Films that contain silicon: calculated surface energy and minimum direct gap

For 7 films that contain silicon I calculated the surface energy and minimum direct gap with PBE+D3(BJ) in CP2K. The results are in the table that follows.

```
crystal         crystal structure    film  surface energy (J/m²)  minimum direct gap (eV)
In2Si2O7(110)                C2/m  10.3 Å                  1.035                     2.24
Si3N4(0001)                P6_3/m   7.3 Å                  3.092                     2.04
CdSiAs2(11-20)                R3m   8.2 Å                  0.404                     0.54
SiGeC(010)                   Imm2   3.4 Å                  1.083                     0.35
SiO2(110)                  rutile  14.8 Å                  1.675                     3.75
Ga2SiGeO7(010)                 Cm   4.1 Å                  1.852                     0.72
Si2GeC(11-20)                 R3m   3.5 Å                  1.067                     1.07
```

Within this table, the minimum direct gap does not follow the surface energy in either direction. I find the highest surface energy for Si3N4(0001), 3.092 J/m², and the lowest surface energy for CdSiAs2(11-20), 0.404 J/m².